VASP 6.6.1 calculations at the r2SCAN level were carried out for 9 point defects in crystals that contain titanium, and the resulting maximum atomic spin moment, maximum gap near the Fermi level and change in volume per atom are tabulated below.

| crystal | crystal structure | defect | max. spin moment of an atom (μB) | max. gap near the Fermi level (eV) | change in volume (%) |
|---|---|---|---|---|---|
| HfTi3O8 | P2 | Nb-doped, cell of 24 atoms | 0.318 | 3.14 | 1.888 |
| PbTiO3 | P4mm | 25% In | 0.424 | 0.78 | 0.891 |
| TiGeO4 | I4_1/a | V-doped, cell of 24 atoms | 1.032 | 1.00 | -1.221 |
| SrTiO3 | I4/mcm | 4.17% N | 0.463 | 1.63 | 0.567 |
| Ti2GaCuO6 | R3 | Pd-doped, cell of 40 atoms | 0.838 | 0.49 | 1.287 |
| ZrTiPb2O6 | I4mm | N-doped, cell of 30 atoms | 0.577 | 1.35 | 0.322 |
| TiSiC2 | P3m1 | Nb-doped, cell of 36 atoms | 0.137 | 0.71 | 0.654 |
| TiSnS4 | I-4 | In-doped, cell of 30 atoms | 0.110 | 1.39 | 0.103 |
| Zr3TiO8 | P-43m | Bi-doped, cell of 48 atoms | 0.185 | 1.63 | 1.957 |

For these crystals, the maximum atomic spin moment cannot be judged from the change in volume per atom, as no clear trend is seen.